**On the surface energy and mean nearest-neighbour distance of films that contain silicon**

The following table contains the surface energy and mean nearest-neighbour distance of 21 films that contain silicon. These values were obtained by calculation with SevenNet-l3i5, run in SevenNet.

```
crystal	crystal structure	film	surface energy (J/m²)	mean nearest-neighbour distance (Å)
Zr2Si(101)	I4/mcm	10.3 Å	1.7	2.722
LaSi(100)	Cmcm	4.6 Å	0.9	2.714
TiSi(010)	Cmmm	6.2 Å	1.2	2.636
BaPtSi3(100)	I4mm	4.4 Å	0.6	2.620
MoSiGe(110)	I4mm	9.2 Å	1.3	2.579
HfPdSi(010)	Pnma	5.8 Å	1.9	2.527
HfTiSi2(010)	Pmc2_1	10.2 Å	2.1	2.518
LaRu2Si2(101)	I4/mmm	11.7 Å	1.9	2.512
Cu2SiTe3(100)	Imm2	6.3 Å	0.2	2.507
PtSi(001)	Pnma	5.9 Å	1.2	2.457
VPtSi(110)	half-Heusler	8.2 Å	1.4	2.457
CoSi2(111)	fluorite	6.1 Å	1.5	2.309
Co2SiGe(001)	P2_1	9.1 Å	1.6	2.286
CoNiSi2(010)	Pmc2_1	23.0 Å	2.7	2.269
NbSiC2(10-10)	P6_3mc	8.3 Å	1.5	1.930
TaSiC2(11-20)	P6_3mc	8.0 Å	1.7	1.917
ZnSiN2(11-20)	P3m1	9.2 Å	0.9	1.781
TiSiO4(100)	Cmmm	6.3 Å	0.4	1.768
Y2Si2O7(110)	C2/m	5.4 Å	1.0	1.748
Si3N4(0001)	P6_3/m	5.9 Å	2.6	1.662
SiO2(0001)	P3_121	5.5 Å	2.2	1.581
```

The surface energy ranged from 0.2 J/m² for Cu2SiTe3(100) to 2.7 J/m² for CoNiSi2(010). The values did not reveal any clear connection between the surface energy and the mean nearest-neighbour distance.